## Calculated band gaps for crystals of space group Cm

The table below lists the band gaps of 10 crystals of space group Cm, which I calculated with WC in Quantum ESPRESSO 7.5. The geometries come from an earlier relaxation with PBEsol. Mean atomic mass is fixed by the formula, so it is not a result of these calculations.

```
crystal,mean atomic mass (u),band gap (eV)
GaInAsP,73,0.3
Al7As2P3N2,33,0.8
GaInSbP,84,0.0
GaInBiP,106,0.0
Sc2TiSiO7,25,4.1
YScN2,40,0.0
Zn3Hg2Te3S2,104,0.0
Ba2SrTi3O9,43,2.1
Al5Ni2CuPtIr,70,0.0
SiGeN2O,29,3.7
```

I split the table into the 3 crystals that contain oxygen and the remainder. The mean band gap is 3.3 eV in the first group and 0.2 eV in the second. I see a tendency for the band gap to run against the mean atomic mass: where the mean atomic mass is higher, the band gap is mostly smaller. An example against the trend: GaInAsP has a higher mean atomic mass than YScN2, 73 u compared with 40 u, and still a larger band gap, 0.3 eV compared with 0.0 eV.